Below are calculated outward shift of the neighbours and maximum shift of a host atom for 8 point defects in crystals that contain tellurium. Method: MACE-MPA-0+D3(BJ), program: MACE 0.3.16.

```
crystal,crystal structure,defect,mean outward shift of neighbours (Å),max. shift of a host atom (Å)
BiTe,P-3m1,"Bi vacancy (site 1 of 3), cell of 35 atoms",-0.03,0.23
NaBiTeSe,R3m,"Na vacancy, cell of 27 atoms",0.00,0.07
BiTeCl,P6_3mc,"Te-on-Bi antisite, cell of 24 atoms",0.01,0.11
Sb2Te2Se,P1,"Te-on-Se antisite (3-fold site), cell of 30 atoms",0.04,0.06
Bi3SbTe4S2,R3m,"Te-on-Bi antisite (site 1 of 3), cell of 30 atoms",-0.01,0.20
W2TeSeS2,P3m1,"W vacancy (next to 3 S and 3 Se), cell of 23 atoms",-0.08,0.13
Zn5Te3S2,R3m,"Zn vacancy (site 2 of 5), cell of 29 atoms",-0.26,0.30
In4TeSeS2,P3m1,"In-on-S antisite (site 1 of 2), cell of 32 atoms",-0.13,0.14
```

As a rule, though with exceptions, the maximum shift of a host atom is smaller where the outward shift of the neighbours is larger. Compare the Bi vacancy in BiTe and the In-on-S antisite in In4TeSeS2: the Bi vacancy in BiTe has an outward shift of the neighbours of -0.03 Å and the In-on-S antisite in In4TeSeS2 one of -0.13 Å, so the Bi vacancy in BiTe has the larger outward shift of the neighbours. Its maximum shift of a host atom is larger, though: 0.23 Å for the Bi vacancy in BiTe, 0.14 Å for the In-on-S antisite in In4TeSeS2. The same thing happens with the Te-on-Bi antisite in Bi3SbTe4S2 and the W vacancy in W2TeSeS2. With -0.01 Å, the Te-on-Bi antisite in Bi3SbTe4S2 has the larger outward shift of the neighbours (against -0.08 Å for the W vacancy in W2TeSeS2), but its maximum shift of a host atom is larger: 0.20 Å against 0.13 Å. Of all the crystals here, the Te-on-Se antisite in Sb2Te2Se has the smallest maximum shift of a host atom, 0.06 Å, and the Zn vacancy in Zn5Te3S2 the largest, 0.30 Å.